Listed below are 18 point defects in crystals that contain zinc with their maximum shift of a host atom, outward shift of the neighbours and defect formation energy, as calculated with MACE-MPA-0 in MACE 0.3.16.

| crystal | crystal structure | defect | max. shift of a host atom (Å) | mean outward shift of neighbours (Å) | defect formation energy (eV) |
|---|---|---|---|---|---|
| ZnAl4CdO8 | F-43m | Al vacancy, cell of 27 atoms | 0.285 | 0.23 | 10.94 |
| MgZnO2 | P3m1 | O vacancy (next to 3 Mg and 1 Zn), cell of 35 atoms | 0.369 | -0.10 | 5.90 |
| Ta2Zn3O8 | C2/c | O vacancy (site 4 of 4), cell of 25 atoms | 0.573 | -0.11 | 5.50 |
| La2TiZnO6 | R-3 | O vacancy, cell of 29 atoms | 0.552 | -0.15 | 5.27 |
| MgZn2O3 | P3m1 | O vacancy (site 6 of 6), cell of 35 atoms | 0.349 | -0.24 | 4.26 |
| Mg3Zn2CdO6 | Cm | O vacancy (site 6 of 6), cell of 23 atoms | 0.742 | -0.07 | 3.99 |
| Zn3CdO4 | P3m1 | O vacancy (site 1 of 4), cell of 31 atoms | 0.484 | -0.15 | 3.92 |
| ZrZnNi4 | F-43m | Ni-on-Zr antisite, cell of 24 atoms | 0.237 | -0.06 | 3.09 |
| ZnGa4HgS8 | C2 | S vacancy (site 1 of 4), cell of 27 atoms | 0.560 | -0.09 | 2.70 |
| Zn3Be2Te3Se2 | R3m | Be vacancy (next to 1 Se and 3 Te), cell of 29 atoms | 0.070 | 0.06 | 2.03 |
| HfZn2Ge | P4/mmm | Ge vacancy, cell of 31 atoms | 0.089 | -0.04 | 1.62 |
| ZnTe | zinc blende | Te-on-Zn antisite, cell of 32 atoms | 0.383 | 0.27 | 1.54 |
| VZn3 | Cu3Au type | V vacancy, cell of 31 atoms | 0.040 | -0.04 | 0.83 |
| LiZn3 | P6_3/mmc | Zn vacancy, cell of 23 atoms | 0.114 | -0.03 | 0.78 |
| ZnCd3Se4 | P-43m | Cd-on-Zn antisite, cell of 32 atoms | 0.169 | 0.17 | 0.15 |
| ZrZn3Ni2 | P6/mmm | Ni-on-Zn antisite, cell of 36 atoms | 0.075 | -0.04 | 0.02 |
| MgZn2CdS4 | P3m1 | Zn-on-Cd antisite, cell of 32 atoms | 0.164 | -0.15 | -0.41 |
| MgZn4CdO6 | P3m1 | Mg-on-Zn antisite (site 4 of 4), cell of 36 atoms | 0.044 | -0.02 | -2.40 |

Crystals with a larger maximum shift of a host atom tended to have a higher defect formation energy as well. Not every crystal followed this tendency. The S vacancy in ZnGa4HgS8, with a maximum shift of a host atom of 0.560 Å, had a larger maximum shift of a host atom than the Al vacancy in ZnAl4CdO8 (0.285 Å), yet its defect formation energy of 2.70 eV was lower than the 10.94 eV of the Al vacancy in ZnAl4CdO8. The Cd-on-Zn antisite in ZnCd3Se4 and the Be vacancy in Zn3Be2Te3Se2 likewise did not follow the tendency: with 0.169 Å against 0.070 Å, the Cd-on-Zn antisite in ZnCd3Se4 had the larger maximum shift of a host atom, while its defect formation energy was lower, at 0.15 eV against 2.03 eV for the Be vacancy in Zn3Be2Te3Se2.